# Results for crystals of the Cu3Au type: densities of states near the Fermi level

Listed below are the densities of states near the Fermi level of 15 crystals of the Cu3Au type. The numbers come from calculations with rSCAN as the method and GPAW 26.7.0 as the code. Structural relaxation was not part of these runs. It had been done before, with PBEsol. Unlike the other columns, the mean atomic mass needs no calculation. It is fixed by the chemical formula.

<table>
<tr><th>crystal</th><th>mean atomic mass (u)</th><th>DOS within 0.2 eV of the Fermi level (states/eV per atom)</th></tr>
<tr><td>BaBi3</td><td>191.07</td><td>0.538</td></tr>
<tr><td>Au3Pd</td><td>174.33</td><td>0.325</td></tr>
<tr><td>NiPt3</td><td>160.98</td><td>1.328</td></tr>
<tr><td>ScPt3</td><td>157.55</td><td>0.659</td></tr>
<tr><td>Ag3Bi</td><td>133.15</td><td>0.280</td></tr>
<tr><td>Ag3Au</td><td>130.15</td><td>0.247</td></tr>
<tr><td>Ag3Sn</td><td>110.58</td><td>0.277</td></tr>
<tr><td>ScIn3</td><td>97.35</td><td>0.457</td></tr>
<tr><td>Cu3Au</td><td>96.90</td><td>0.274</td></tr>
<tr><td>Co3W</td><td>90.16</td><td>0.339</td></tr>
<tr><td>TaCo3</td><td>89.44</td><td>0.689</td></tr>
<tr><td>Co3Mo</td><td>68.19</td><td>0.521</td></tr>
<tr><td>NbCo3</td><td>67.43</td><td>0.728</td></tr>
<tr><td>FeNi3</td><td>57.98</td><td>0.575</td></tr>
<tr><td>Al3Rh</td><td>45.96</td><td>0.284</td></tr>
</table>

For this set of crystals, knowing the density of states near the Fermi level says little about the mean atomic mass. Ag3Bi and Al3Rh have nearly the same density of states near the Fermi level, 0.280 states/eV per atom and 0.284 states/eV per atom, but clearly different mean atomic mass: 133.15 u against 45.96 u.